## The formation energy and bulk modulus of crystals that contain yttrium

For 10 crystals that contain yttrium I calculated the formation energy and bulk modulus with r2SCAN, using GPAW, and the following table sets out the results. Unlike the other values, the mean atomic mass follows from the chemical formula and not from the calculations.

```
crystal               formation energy (eV/atom)  mean atomic mass (u)  bulk modulus (GPa)
SrYPb6 (Fm-3m)                             −0.43                 177.5                46.4
YPtBi (half-Heusler)                       −1.19                 164.3                96.6
YPtSb (half-Heusler)                       −1.37                 135.2               106.7
YSn3 (Cu3Au type)                          −0.41                 111.3                63.7
YTe (rock salt)                            −1.54                 108.3                66.8
Y3TlC (Pm-3m)                              −0.70                  96.6                83.5
YZn (CsCl type)                            −0.41                  77.1                65.8
YGa3 (Cu3Au type)                          −0.57                  74.5                74.7
YAl2 (cubic Laves)                         −0.60                  47.6                85.7
YAl3 (Cu3Au type)                          −0.45                  42.5                81.5
```

As a rough rule, the higher the bulk modulus, the lower the formation energy, with some exceptions. Not every pair fits. For YAl2 and YTe the bulk modulus is 85.7 GPa and 66.8 GPa, the formation energy −0.60 eV/atom and −1.54 eV/atom, so YAl2 has the higher formation energy in spite of its higher bulk modulus.